The table below gives the lattice parameter a, lattice parameter b and formation energy of 10 crystals of space group P2_1 that contain ruthenium, which I calculated with MACE-MPA-0 in MACE.

```json
[
  {"crystal": "Ru2SiSn", "a (Å)": 4.957, "b (Å)": 4.959, "formation energy (eV/atom)": -0.3006},
  {"crystal": "PdRuGe2", "a (Å)": 4.961, "b (Å)": 4.891, "formation energy (eV/atom)": -0.3427},
  {"crystal": "GaRu2P", "a (Å)": 4.695, "b (Å)": 4.831, "formation energy (eV/atom)": -0.4140},
  {"crystal": "Ru2SiGe", "a (Å)": 4.810, "b (Å)": 4.807, "formation energy (eV/atom)": -0.4663},
  {"crystal": "NiRuGe2", "a (Å)": 4.792, "b (Å)": 4.798, "formation energy (eV/atom)": -0.2656},
  {"crystal": "Al2CoRu", "a (Å)": 4.709, "b (Å)": 4.741, "formation energy (eV/atom)": -0.4358},
  {"crystal": "Ru2SiC", "a (Å)": 4.345, "b (Å)": 4.690, "formation energy (eV/atom)": 0.0974},
  {"crystal": "CoRuSiGe", "a (Å)": 4.674, "b (Å)": 4.658, "formation energy (eV/atom)": -0.4301},
  {"crystal": "NiRuSi2", "a (Å)": 4.572, "b (Å)": 4.627, "formation energy (eV/atom)": -0.5711},
  {"crystal": "CoRuSi2", "a (Å)": 4.571, "b (Å)": 4.583, "formation energy (eV/atom)": -0.6186}
]
```

Crystals with a larger lattice parameter a mostly have a larger lattice parameter b as well. The tendency does not hold for NiRuGe2 and GaRu2P. Although NiRuGe2 has the larger lattice parameter a, 4.792 Å compared with 4.695 Å, its lattice parameter b of 4.798 Å is smaller than the 4.831 Å of GaRu2P. There is a further exception in my results. For NiRuSi2 I obtain a lattice parameter a of 4.572 Å and a lattice parameter b of 4.627 Å, whereas for Ru2SiC the values are 4.345 Å and 4.690 Å. So NiRuSi2 has the larger lattice parameter a, yet its lattice parameter b is smaller than that of Ru2SiC. Mean lattice parameter a: 4.809 Å for the 4 crystals that contain germanium, 4.641 Å for the rest.